## Crystals of space group P3m1 that contain arsenic, calculated mean nearest-neighbour distance, band gap and effective hole mass

For 11 crystals of space group P3m1 that contain arsenic, the table lists mean nearest-neighbour distance, band gap and effective hole mass as calculated at the r2SCAN level in the unnamed plane-wave code. Whether all of these crystals can be made is not something these calculations show. Some of them exist only on paper.

| crystal | mean nearest-neighbour distance (Å) | band gap (eV) | hole mass (mₑ) |
|---|---|---|---|
| Al6As5P | 2.4341 | 2.02 | 0.353 |
| Al3AsP2 | 2.3846 | 1.71 | 0.335 |
| Al5GaAs3P3 | 2.3962 | 1.69 | 0.324 |
| Al3As2P | 2.4133 | 1.74 | 0.300 |
| Sc4AlGaAs6 | 2.5519 | 1.25 | 0.287 |
| Al6Sb2AsP3 | 2.4358 | 0.60 | 0.286 |
| Al3SbAsP | 2.4511 | 0.83 | 0.267 |
| Al2GaB3As6 | 2.1990 | 0.42 | 0.255 |
| AlGa2As2P | 2.4099 | 1.55 | 0.184 |
| GaB2SbAs2 | 2.1494 | 0.54 | 0.177 |
| AlIn5As3P3 | 2.5443 | 0.79 | 0.150 |

I see a general tendency for band gap and effective hole mass to increase together. AlGa2As2P and Al6Sb2AsP3 go against this: AlGa2As2P has the larger band gap of the two (1.55 eV against 0.60 eV), yet its effective hole mass is smaller (0.184 mₑ against 0.286 mₑ).